Results for crystals of space group I4/mmm that contain gallium: density, lattice parameter a and formation energy

The table below gives the density, lattice parameter a and formation energy of 9 crystals of space group I4/mmm that contain gallium. All values were calculated with SevenNet-l3i5 in SevenNet.

```json
[
  {"crystal": "Mn3Ga", "density (g/cm³)": 8.0, "a (Å)": 3.66, "formation energy (eV/atom)": -0.019},
  {"crystal": "Ga2BC2", "density (g/cm³)": 5.3, "a (Å)": 3.26, "formation energy (eV/atom)": 0.560},
  {"crystal": "MgGa2O4", "density (g/cm³)": 4.9, "a (Å)": 3.88, "formation energy (eV/atom)": -1.352},
  {"crystal": "YSc2GaN4", "density (g/cm³)": 5.2, "a (Å)": 4.65, "formation energy (eV/atom)": -1.351},
  {"crystal": "TiGa3", "density (g/cm³)": 6.7, "a (Å)": 3.80, "formation energy (eV/atom)": -0.391},
  {"crystal": "ZnGa2Ir2", "density (g/cm³)": 11.9, "a (Å)": 3.62, "formation energy (eV/atom)": -0.090},
  {"crystal": "ZrGa3", "density (g/cm³)": 7.1, "a (Å)": 3.91, "formation energy (eV/atom)": -0.480},
  {"crystal": "TaGa3", "density (g/cm³)": 10.1, "a (Å)": 3.83, "formation energy (eV/atom)": -0.171},
  {"crystal": "CeGa2Ir2", "density (g/cm³)": 11.9, "a (Å)": 4.34, "formation energy (eV/atom)": -0.659}
]
```

No crystal in the table exceeds the lattice parameter a of YSc2GaN4, which is 4.65 Å, and none falls below that of Ga2BC2, which is 3.26 Å. If one sorts the crystals by formation energy, the lattice parameter a mostly moves the other way: a higher formation energy tends to come with a smaller lattice parameter a. Compare CeGa2Ir2 with MgGa2O4. The formation energy of CeGa2Ir2 is higher (-0.659 eV/atom against -1.352 eV/atom), while its lattice parameter a is larger (4.34 Å against 3.88 Å), contrary to the tendency.